# Table of band gap, density and mean nearest-neighbour distance for crystals that contain zinc

The table lists the band gap, density and mean nearest-neighbour distance of 10 crystals that contain zinc. All values were calculated with PBE+D3 in SIESTA 5.4.2.

| crystal | structure | band gap (eV) | density (g/cm³) | mean nearest-neighbour distance (Å) |
|---|---|---|---|---|
| ZnTe | P6_222 | 0.697 | 6.1 | 2.6991 |
| ZnCd3P8 | C222 | 0.667 | 4.2 | 2.3434 |
| ZnO | zinc blende | 0.885 | 5.6 | 1.9908 |
| ZnSiN2 | R3m | 0.740 | 4.7 | 1.7888 |
| ZnCdP2O6 | R3 | 1.392 | 3.9 | 1.7002 |
| MgZnSiGeO6 | R3 | 3.309 | 4.9 | 1.8671 |
| Zn2SiSnN4 | Pc | 1.316 | 5.7 | 1.9020 |
| ZnPO3 | R3 | 1.764 | 3.5 | 1.6751 |
| ZnGa2Te4 | Ama2 | 0.304 | 5.6 | 2.6445 |
| Zn3PbTe2Se2 | Cm | 0.925 | 5.8 | 2.6020 |

The density is highest for ZnTe and lowest for ZnPO3. The values are 6.1 g/cm³ and 3.5 g/cm³. The table shows a trend. Where the mean nearest-neighbour distance is larger, the density is mostly higher. One exception is ZnCd3P8. It has a larger mean nearest-neighbour distance than MgZnSiGeO6 (2.3434 Å against 1.8671 Å), but its density is lower (4.2 g/cm³ against 4.9 g/cm³). For the 3 crystals that contain phosphorus, the density averages 3.9 g/cm³. For the remaining crystals it averages 5.5 g/cm³.